### Calculated defect formation energy and outward shift of the neighbours of point defects in crystals that contain nitrogen

This table gives the defect formation energy and outward shift of the neighbours of 9 point defects in crystals that contain nitrogen as calculated with SevenNet-l3i5 in SevenNet.

| crystal | crystal structure | defect | defect formation energy (eV) | mean outward shift of neighbours (Å) |
|---|---|---|---|---|
| La4B2N5 | C2/m | La vacancy (10-fold site), cell of 32 atoms | 3.575 | 0.14 |
| ZrTiN2 | P4/mmm | Zr-on-Ti antisite, cell of 32 atoms | -0.021 | 0.05 |
| SiGe5N8 | Pm | Ge vacancy (site 1 of 5), cell of 27 atoms | 9.050 | 0.05 |
| ZrHf5N6 | P-3m1 | Zr-on-Hf antisite (site 2 of 3), cell of 36 atoms | 0.097 | 0.04 |
| Sc2Al2InN5 | Cm | N vacancy (next to 2 Al, 2 In and 2 Sc), cell of 29 atoms | 2.286 | 0.01 |
| Ta2WMoN4 | P3m1 | Ta-on-Mo antisite, cell of 32 atoms | -1.683 | -0.01 |
| Zr2Hf2C3N | R-3m | Hf-on-Zr antisite, cell of 32 atoms | -0.267 | -0.03 |
| Ga3In5N8 | P-4 | Ga-on-In antisite (site 1 of 4), cell of 32 atoms | -1.012 | -0.16 |
| Ga3In2N5 | R3m | Ga-on-In antisite (site 1 of 2), cell of 30 atoms | -1.372 | -0.16 |

No crystal here exceeds the Ge vacancy in SiGe5N8 in defect formation energy, which reaches 9.050 eV, and none falls below the Ta-on-Mo antisite in Ta2WMoN4, which comes to -1.683 eV. In most pairs of crystals, the one with the higher defect formation energy also has the larger outward shift of the neighbours. The tendency does not hold for the N vacancy in Sc2Al2InN5 compared with the Zr-on-Ti antisite in ZrTiN2. With 2.286 eV its defect formation energy is higher than the -0.021 eV of the Zr-on-Ti antisite in ZrTiN2, while its outward shift of the neighbours of 0.01 Å is smaller than 0.05 Å. In these calculations the defects carry no charge. The energies assume that atoms are exchanged with the pure elements.